# Calculated density, formation energy and volume per atom of crystals that contain zirconium

This entry collects calculated values of the density, formation energy and volume per atom for 9 crystals that contain zirconium. All calculations were carried out in UPET at the PET-OMat-S level.

| crystal | structure | density (g/cm³) | formation energy (eV/atom) | volume per atom (Å³) |
|---|---|---|---|---|
| ErZrHf2 | Pmm2 | 10.6 | 0.06 | 24.16 |
| Zr3Si2 | P4/mbm | 5.8 | -0.89 | 18.74 |
| Zr2MnAl | Heusler | 6.1 | -0.20 | 17.86 |
| ZrNb3Si4 | Pmm2 | 6.0 | -0.38 | 16.65 |
| Zr4Pd3PtSi4 | Pm | 8.3 | -1.05 | 16.59 |
| Zr2N | rutile | 6.7 | -1.31 | 16.17 |
| ZrTiCu2 | Pmma | 6.9 | -0.07 | 16.07 |
| ZrTi2MoSi4 | Pmmm | 5.3 | -0.40 | 15.57 |
| ZrTi2Ta2N5 | Immm | 9.7 | -1.44 | 10.62 |

Among the crystals listed, ErZrHf2 has the highest density, at 10.6 g/cm³, and ZrTi2MoSi4 the lowest, at 5.3 g/cm³. No consistent relation between the density and the formation energy can be seen in these data. Averaged over the 4 crystals that contain silicon, the density is 6.3 g/cm³. For the others it is 8.0 g/cm³. Calculations of this kind do not establish whether all of these crystals can be made, and some of them exist only on paper.